Computed band gap, formation energy and volume per atom for crystals of space group R-3c

The 14 crystals of space group R-3c in the table below were treated with LDA in VASP, and their calculated band gap, formation energy and volume per atom are listed.

| crystal | band gap (eV) | formation energy (eV/atom) | volume per atom (Å³) |
|---|---|---|---|
| Cu5W | 0.00 | 0.34 | 11.87 |
| Cu5Mo | 0.00 | 0.29 | 11.82 |
| NbCu5 | 0.00 | 0.16 | 12.16 |
| TaCu5 | 0.00 | 0.15 | 12.15 |
| SeO3 | 0.83 | -0.62 | 9.42 |
| TeO3 | 1.44 | -1.23 | 11.35 |
| LiBiO3 | 0.79 | -1.54 | 11.62 |
| In2O3 | 1.27 | -1.93 | 12.44 |
| Ga2O3 | 3.00 | -2.25 | 9.47 |
| YCoO3 | 0.20 | -2.70 | 9.68 |
| LiNbO3 | 2.60 | -2.93 | 10.30 |
| Sr3W2O9 | 3.24 | -3.00 | 12.65 |
| Al2O3 | 6.37 | -3.49 | 8.38 |
| LaYO3 | 4.29 | -3.81 | 14.73 |

No clear relationship between the volume per atom and the band gap is apparent in this table. At 14.73 Å³, the volume per atom of LaYO3 is the largest in the set. The smallest value, 8.38 Å³, belongs to Al2O3. Calculations with LDA usually give band gaps smaller than the measured ones, and the values here should be read with this in mind.